Calculated transverse speed of sound, minimum optical phonon frequency and Young's modulus for crystals that contain zirconium

This covers 17 crystals that contain zirconium. For each one the table gives transverse speed of sound, minimum optical phonon frequency and Young's modulus, calculated with PET-OMat-S in UPET.

```
crystal                    transverse speed of sound (km/s)  min. optical phonon at Γ (cm⁻¹)  Young's modulus (GPa)
ZrWN2 (Pmm2)                                            4.0                           187.84                    445
Zr3CN2 (Immm)                                           4.6                           174.53                    369
Zr2NbCN2 (I4mm)                                         4.5                           155.21                    363
Zr2HfN3 (I4/mmm)                                        3.7                           134.17                    331
Zr6CN5 (P2/m)                                           4.4                           129.81                    346
ZrCr4Mo3N8 (Cm)                                         4.8                           127.70                    436
BaZrO3 (cubic perovskite)                               3.9                           100.18                    228
ZrTa3Si2 (Fmm2)                                         3.1                            98.90                    266
ZrSi2N3 (P-3m1)                                         5.0                            81.21                    342
ZrHf4CN4 (R3m)                                          3.5                            77.21                    362
ZrTi2V2N5 (Cm)                                          3.7                            76.23                    220
ZrTa5C6 (P-3m1)                                         3.8                            71.78                    455
Zr2TaWN2 (P4mm)                                         2.3                            64.57                    147
BaZrPI (R3m)                                            2.0                            64.00                     53
ZrFePd (Imma)                                           2.4                            43.36                    137
SrZrZn4Sb4 (P2/m)                                       1.5                            26.74                     36
Zr2SiN4 (Imma)                                          3.9                          -220.57                    206
```

The highest minimum optical phonon frequency in the table belongs to ZrWN2 (187.84 cm⁻¹). The lowest belongs to Zr2SiN4 (-220.57 cm⁻¹). Crystals with a higher minimum optical phonon frequency mostly have a higher Young's modulus as well. It's a tendency, not a rule.

ZrTa5C6 and Zr2HfN3 are a counterexample. With 134.17 cm⁻¹ against 71.78 cm⁻¹, Zr2HfN3 has the higher minimum optical phonon frequency. But its Young's modulus is lower: 331 GPa, against 455 GPa for ZrTa5C6. The mean minimum optical phonon frequency is -13.49 cm⁻¹ for the 3 crystals that contain silicon. For all others it is 102.38 cm⁻¹.

About the phonon table: negative frequencies there are really imaginary frequencies. They show that this form of the structure is not stable.